Calculated with r2SCAN+D4 in VASP, the minimum direct gaps of 7 crystals that contain iodine are collected in the table below. Relaxation of the crystal structures had been done beforehand with r2SCAN+D3(BJ). The column of mean atomic mass needs no calculation, since it follows from the formula.

| crystal | minimum direct gap (eV) | mean atomic mass (u) |
|---|---|---|
| MgI2 (P4_2/nmc) | 3.996 | 92.70 |
| ZnI2 (P4_2/nmc) | 2.898 | 106.39 |
| AsI3 (R-3) | 2.434 | 113.91 |
| CdI2 (P4_2/nmc) | 2.618 | 122.07 |
| CdI2 (P6_3mc) | 2.794 | 122.07 |
| InTeI (P2_1/c) | 1.987 | 123.11 |
| HgI2 (P4_2/nmc) | 1.485 | 151.46 |

Among these crystals, MgI2 has the largest minimum direct gap, at 3.996 eV, while HgI2 has the smallest, at 1.485 eV. Crystals with a larger minimum direct gap mostly have a lower mean atomic mass.

The tendency does not hold for CdI2 (P6_3mc) and AsI3. Of the two, CdI2 (P6_3mc) has the larger minimum direct gap (2.794 eV against 2.434 eV), while its mean atomic mass is higher: 122.07 u against 113.91 u. For ZnI2 2.898 eV, CdI2 (P4_2/nmc) 2.618 eV, HgI2 1.485 eV, which differ only in one element taken further down its group, the minimum direct gap goes down at each step.